We calculated the mean nearest-neighbour distance and Fermi velocity of 8 crystals that contain nitrogen with PBEsol in VASP. The results are collected in the table.

```json
[
  {"crystal": "In2SbN (P4/mmm)", "mean nearest-neighbour distance (Å)": 2.7409, "mean Fermi velocity (×10⁵ m/s)": 5.341},
  {"crystal": "ScHfN2 (R-3m)", "mean nearest-neighbour distance (Å)": 2.2320, "mean Fermi velocity (×10⁵ m/s)": 8.778},
  {"crystal": "TaWN (P3m1)", "mean nearest-neighbour distance (Å)": 2.1325, "mean Fermi velocity (×10⁵ m/s)": 6.255},
  {"crystal": "Ti2CN (R-3m)", "mean nearest-neighbour distance (Å)": 2.1234, "mean Fermi velocity (×10⁵ m/s)": 6.121},
  {"crystal": "NbRuN (P3m1)", "mean nearest-neighbour distance (Å)": 2.0943, "mean Fermi velocity (×10⁵ m/s)": 4.242},
  {"crystal": "CrWN2 (Pmm2)", "mean nearest-neighbour distance (Å)": 2.0904, "mean Fermi velocity (×10⁵ m/s)": 3.429},
  {"crystal": "Ni2BrN (P-4m2)", "mean nearest-neighbour distance (Å)": 1.9917, "mean Fermi velocity (×10⁵ m/s)": 2.336},
  {"crystal": "Co2NF (R3m)", "mean nearest-neighbour distance (Å)": 1.8470, "mean Fermi velocity (×10⁵ m/s)": 2.170}
]
```

Crystals with a larger mean nearest-neighbour distance mostly have a higher Fermi velocity as well. In2SbN and TaWN run against this tendency. The mean nearest-neighbour distance is 2.7409 Å for In2SbN and 2.1325 Å for TaWN, but the Fermi velocity of In2SbN, 5.341 ×10⁵ m/s, is lower than that of TaWN, 6.255 ×10⁵ m/s.